## Table of formation energy, mean nearest-neighbour distance, maximum zone-centre phonon frequency without LO shift and minimum optical phonon frequency for crystals that contain zinc

Using the unnamed code with r2SCAN, we computed the formation energy, mean nearest-neighbour distance, maximum zone-centre phonon frequency without LO shift and minimum optical phonon frequency of 9 crystals that contain zinc. The results are listed in the table.

```
crystal      structure  formation energy (eV/atom)  mean nearest-neighbour distance (Å)  max. phonon at Γ, no LO shift (cm⁻¹)  min. optical phonon at Γ (cm⁻¹)
ZnGa            P4/mmm                        0.12                                2.487                                   120                               89
NaZn2Ge2        I4/mmm                       -0.13                                2.640                                   254                               55
Zn3HgTe2Se2       P3m1                       -0.52                                2.554                                   220                               21
ZnHgSe2         Pmn2_1                       -0.54                                2.501                                   214                               18
Zn2CdTe2S           Cm                       -0.64                                2.487                                   292                               45
Mg2Zn2CdTe5      I-4m2                       -0.75                                2.722                                   296                               34
Zn6SnO8          Fm-3m                       -1.54                                2.104                                   608                               61
ZnSnO3             R32                       -1.72                                2.026                                   674                               96
MgZn4O5           C2/m                       -1.82                                2.116                                   530                              127
```

The highest minimum optical phonon frequency in the table was found for MgZn4O5, at 127 cm⁻¹, while the lowest minimum optical phonon frequency was that of ZnHgSe2, at 18 cm⁻¹. I found that a higher minimum optical phonon frequency usually went together with a smaller mean nearest-neighbour distance. The trend was broken by NaZn2Ge2 and ZnHgSe2: although the minimum optical phonon frequency of NaZn2Ge2 (55 cm⁻¹) was higher than that of ZnHgSe2 (18 cm⁻¹), its mean nearest-neighbour distance (2.640 Å) was larger than that of ZnHgSe2 (2.501 Å). For the 3 crystals that contain oxygen, the mean minimum optical phonon frequency came to 95 cm⁻¹, compared with 44 cm⁻¹ for all the others.